## Density, formation energy and lattice parameter a in crystals of space group P2/c that contain oxygen

Calculations with PBE in CP2K provide the density, formation energy and lattice parameter a of the 10 crystals of space group P2/c that contain oxygen compiled below.

| crystal | density (g/cm³) | formation energy (eV/atom) | a (Å) |
|---|---|---|---|
| GeSnO4 | 6.4 | -1.489 | 4.63 |
| NbGeO4 | 5.8 | -1.985 | 4.65 |
| ScTaO4 | 6.8 | -3.252 | 4.83 |
| ScNbO4 | 4.7 | -3.064 | 4.86 |
| WGeO4 | 6.1 | -1.816 | 4.87 |
| NbSnO4 | 5.8 | -1.999 | 5.05 |
| YTaO4 | 7.4 | -3.346 | 5.14 |
| YNbO4 | 5.4 | -3.169 | 5.14 |
| LaTaO4 | 7.6 | -3.268 | 5.34 |
| HfTiO4 | 6.3 | -3.324 | 5.49 |

The lattice parameter a of HfTiO4, 5.49 Å, is the largest lattice parameter a in the set. At the other end lies GeSnO4, with 4.63 Å. Crystals with a larger lattice parameter a tend to have a lower formation energy.

NbSnO4 and ScTaO4 run counter to this trend. The lattice parameter a is 5.05 Å for NbSnO4 and 4.83 Å for ScTaO4, whereas the formation energy is -1.999 eV/atom and -3.252 eV/atom, so that the formation energy of NbSnO4 is higher despite its larger lattice parameter a. The mean lattice parameter a is 4.72 Å among the 3 crystals that contain germanium and 5.12 Å among the remainder.